We calculated the mean nearest-neighbour distance and density of states near the Fermi level of 12 films that contain zirconium with PBEsol, using Quantum ESPRESSO. The results are given in the table.

| crystal | crystal structure | film | mean nearest-neighbour distance (Å) | DOS within 0.2 eV of the Fermi level (states/eV per atom) |
|---|---|---|---|---|
| ScZr2(111) | – | 8 Å, Zr at the surface | 3.10 | 2.3 |
| Zr2Ir(101) | I4/mcm | 8.5 Å | 2.65 | 1.1 |
| Zr4AlPb(11-20) | P-6m2 | 10.0 Å | 2.87 | 1.0 |
| Zr2ZnAl2Ni(010) | C2/m | 7.6 Å | 2.54 | 0.9 |
| ZrNi(001) | Cmcm | 10.1 Å | 2.55 | 0.8 |
| Zr3HfN4(11-20) | P-6m2 | 4.7 Å | 2.11 | 0.7 |
| ZrMoP2(11-20) | P-6m2 | 8.2 Å | 2.44 | 0.7 |
| ZrTaC2(10-10) | R-3m | 4.6 Å | 2.09 | 0.6 |
| ZrWC2(11-20) | P-6m2 | 9.1 Å | 2.13 | 0.6 |
| Zr2HfNbN4(11-20) | P-6m2 | 7.7 Å | 2.14 | 0.6 |
| ZrN(10-10) | – | 8 Å, N at the surface | 2.23 | 0.4 |
| Zr2Hf3C5(010) | Immm | 6.9 Å | 2.26 | 0.2 |

Of all entries, ScZr2(111) has the highest density of states near the Fermi level (2.3 states/eV per atom). Zr2Hf3C5(010) has the lowest (0.2 states/eV per atom). In general, a larger mean nearest-neighbour distance goes with a higher density of states near the Fermi level, with some exceptions. For Zr2Hf3C5(010) and Zr3HfN4(11-20) the order is not as expected. Zr2Hf3C5(010) has a larger mean nearest-neighbour distance (2.26 Å against 2.11 Å) and a lower density of states near the Fermi level (0.2 states/eV per atom against 0.7 states/eV per atom). Averaged over the 3 crystals that contain carbon, the density of states near the Fermi level is 0.5 states/eV per atom. The other crystals average 0.9 states/eV per atom.